This entry records the mean nearest-neighbour distance, electron affinity, surface energy and ionisation energy of 8 films that contain arsenic. The values came from PBEsol calculations run in Quantum ESPRESSO.

| crystal | crystal structure | film | mean nearest-neighbour distance (Å) | electron affinity (eV) | surface energy (J/m²) | ionisation energy (eV) |
|---|---|---|---|---|---|---|
| SrAs2O6(11-20) | P-31m | 9.8 Å | 1.8772 | 4.6 | 0.89 | 7.3 |
| MgCd2AsP(11-20) | P3m1 | 8.4 Å | 2.6207 | 4.4 | 0.68 | 4.5 |
| In2SbAs(010) | Cm | 20.1 Å | 2.6784 | 4.3 | 0.49 | 4.6 |
| AlGa3As3P(11-20) | R3m | 7.9 Å | 2.3986 | 4.2 | 0.74 | 5.2 |
| Ga3As2P(100) | Imm2 | 7.9 Å | 2.3701 | 4.1 | 0.73 | 5.1 |
| Al2GaIn2As5(010) | Cm | 8.3 Å | 2.4775 | 4.1 | 0.64 | 5.1 |
| In5Sb2As3(11-20) | R3m | 8.9 Å | 2.6629 | 4.0 | 0.44 | 4.8 |
| In3As2P(11-20) | P3m1 | 4.3 Å | 2.5411 | 3.6 | 0.48 | 5.2 |

The electron affinity was largest for SrAs2O6(11-20) (4.6 eV) and smallest for In3As2P(11-20) (3.6 eV). In most cases, a crystal with a larger electron affinity also showed a higher surface energy. Against this tendency, the surface energy of In2SbAs(010) (0.49 J/m²) was lower than that of Ga3As2P(100) (0.73 J/m²), even though In2SbAs(010) had the larger electron affinity (4.3 eV against 4.1 eV). Averaged over the 4 crystals that contain indium, the electron affinity was 4.0 eV, against 4.3 eV for the rest.